We calculate elastic constant C11, elastic constant C44 and Debye temperature for 10 crystals of two elements with PBEsol, running Quantum ESPRESSO, and list the results below. Mean atomic mass needs no calculation. The formula fixes it.

| crystal | structure | C11 (GPa) | C44 (GPa) | mean atomic mass (u) | elastic Debye temperature (K) |
|---|---|---|---|---|---|
| WMo | P4/nmm | 523 | 127.8 | 140 | 409.3 |
| GaRh | P2_13 | 297 | 75.9 | 86 | 375.4 |
| Li3As | Fm-3m | 60 | 59.8 | 24 | 474.4 |
| BeH2 | P3_121 | 51 | 36.3 | 4 | 929.0 |
| ScRh3 | Cu3Au type | 285 | 137.4 | 88 | 416.1 |
| BN | zinc blende | 792 | 456.3 | 12 | 1901.3 |
| GaF3 | R-3c | 84 | 65.3 | 32 | 454.0 |
| Mo3Ge | Pm-3n | 472 | 113.8 | 90 | 484.8 |
| Nb3Sb | Pm-3n | 336 | 76.8 | 100 | 393.9 |
| IrRu2 | CdI2 type | 715 | 208.8 | 131 | 530.2 |

For the elastic constant C44, BN leads the table with 456.3 GPa, and BeH2 comes last with 36.3 GPa. The elastic constant C11 and the elastic constant C44 tend to rise together here: a higher elastic constant C11 usually comes with a higher elastic constant C44. Compare Mo3Ge with ScRh3: the elastic constant C11 of Mo3Ge is higher (472 GPa against 285 GPa), and still its elastic constant C44 is lower, at 113.8 GPa against 137.4 GPa.